## Results for crystals with the cubic perovskite structure that contain fluorine: volume per atom and band gap

This table covers 10 crystals with the cubic perovskite structure that contain fluorine. Their volume per atom and band gap come from LDA calculations run in GPAW 26.7.0. No calculation enters the mean atomic mass, which the formula alone fixes.

| crystal | volume per atom (Å³) | band gap (eV) | mean atomic mass (u) |
|---|---|---|---|
| CsHfF3 | 16.06 | 0.0 | 74 |
| CsSnF3 | 19.74 | 1.0 | 62 |
| CsCdF3 | 16.76 | 3.1 | 60 |
| LiPbF3 | 10.98 | 3.7 | 54 |
| CsMnF3 | 15.11 | 1.1 | 49 |
| RbCuF3 | 12.69 | 0.0 | 41 |
| RbNiF3 | 12.39 | 1.0 | 40 |
| RbMnF3 | 14.18 | 2.2 | 39 |
| RbMgF3 | 12.64 | 7.5 | 33 |
| CaLiF3 | 9.69 | 6.5 | 21 |

The mean atomic mass and the volume per atom mostly rise together across the table. LiPbF3 and RbMnF3 run against this tendency: LiPbF3 has the higher mean atomic mass (54 u against 39 u), yet its volume per atom is smaller, 10.98 Å³ against 14.18 Å³. A mean volume per atom of 16.92 Å³ holds for the 4 crystals that contain caesium. The remaining ones average 12.10 Å³. The volume per atom ranges from 9.69 Å³ for CaLiF3 to 19.74 Å³ for CsSnF3.